I ran 8 crystals of three elements through VASP 6.6.1 at the PBEsol level. The table gives their density of states near the Fermi level, density and net spin moment per atom. The mean atomic mass only depends on the formula. It isn't one of the calculated values.

\begin{tabular}{lrrrrr}
\hline
crystal & structure & DOS within 0.2 eV of the Fermi level (states/eV per atom) & mean atomic mass (u) & density (g/cm³) & net moment per atom (μB) \\
\hline
FeNiB8 & C2/m & 0.5 & 20 & 4.482 & 0.1 \\
Cu2NCl & P3m1 & 0.9 & 44 & 5.203 & 0.2 \\
LaCoO3 & cubic perovskite & 0.8 & 49 & 7.575 & 0.3 \\
KMnSe2 & R3m & 0.5 & 63 & 4.472 & 1.0 \\
Mn2PI & P3m1 & 0.9 & 67 & 4.890 & 1.9 \\
CoNiRu2 & P-6m2 & 1.1 & 80 & 11.118 & 0.2 \\
Fe3Pd3Pt2 & P-4m2 & 0.9 & 110 & 13.266 & 1.3 \\
Gd3InN & Pm-3m & 0.5 & 120 & 8.937 & 4.3 \\
\hline
\end{tabular}

Crystals with a larger net spin moment per atom mostly have a higher mean atomic mass as well. It's a tendency, not a rule. KMnSe2 and CoNiRu2 go against this. KMnSe2 has the larger net spin moment per atom of the two (1.0 μB against 0.2 μB), but its mean atomic mass is lower: 63 u against 80 u. The largest net spin moment per atom in the table belongs to Gd3InN (4.3 μB). The smallest belongs to FeNiB8 (0.1 μB).